### Calculated maximum atomic spin moments, crystals that contain manganese

We calculate maximum atomic spin moments for 6 crystals that contain manganese with AM05+U, running VASP, and list the results below. The structures come from an earlier relaxation with PBE, a different method from the one used here. The mean atomic mass is not a calculated result. It follows directly from the formula.

```
crystal,structure,max. spin moment of an atom (μB),mean atomic mass (u)
MnFeC2O6,R-3,4.668,23.08
CaMnF4,I4/mcm,4.690,28.50
Mn2ZnCdSe4,Pm,4.506,75.44
Sc2MnS4,spinel,4.520,39.01
SrMnF4,I4/mcm,4.680,36.43
MnIn2O4,spinel,4.590,49.80
```

The maximum atomic spin moment is largest for CaMnF4 (4.690 μB) and smallest for Mn2ZnCdSe4 (4.506 μB). The maximum atomic spin moment and the mean atomic mass tend to move in opposite directions: a larger maximum atomic spin moment usually comes with a lower mean atomic mass. Compare CaMnF4 with MnFeC2O6: the maximum atomic spin moment of CaMnF4 is larger (4.690 μB against 4.668 μB), and still its mean atomic mass is higher, at 28.50 u against 23.08 u.